## Crystals of space group Cmmm that contain cobalt, calculated density and volume per atom

Below are calculated values of the density and volume per atom for 13 crystals of space group Cmmm that contain cobalt. The method throughout was LDA, run in VASP. Unlike the other columns, the mean atomic mass is not a computed quantity but follows from the formula.

| crystal | density (g/cm³) | volume per atom (Å³) | mean atomic mass (u) |
|---|---|---|---|
| CoMo3 | 10.5 | 13.8 | 87 |
| Co2IrSn3 | 10.7 | 17.2 | 111 |
| ScHfInCo2 | 9.7 | 15.6 | 91 |
| VCoTe4 | 7.5 | 22.9 | 103 |
| CoCu3 | 9.6 | 10.7 | 62 |
| Fe2Co | 8.9 | 10.6 | 57 |
| ZrHfCo4Ge4 | 9.5 | 13.9 | 80 |
| CoGe2 | 8.1 | 13.9 | 68 |
| In3CoNi2 | 8.9 | 16.2 | 87 |
| ScZrInCo2 | 7.7 | 15.8 | 74 |
| CoCu | 9.6 | 10.5 | 61 |
| VCoO4 | 5.5 | 8.8 | 29 |
| Co3IrSi8 | 6.3 | 13.0 | 49 |

- For volume per atom, the extremes are VCoTe4 at 22.9 Å³ and VCoO4 at 8.8 Å³, the former being the largest and the latter the smallest in the set.
- There is a general tendency in the table for a larger volume per atom to go with a higher mean atomic mass, although it does not hold for every pair.
- Compare ScZrInCo2 and CoMo3. Although ScZrInCo2 has the larger volume per atom (15.8 Å³, with 13.8 Å³ for CoMo3), its mean atomic mass is lower, at 74 u against 87 u.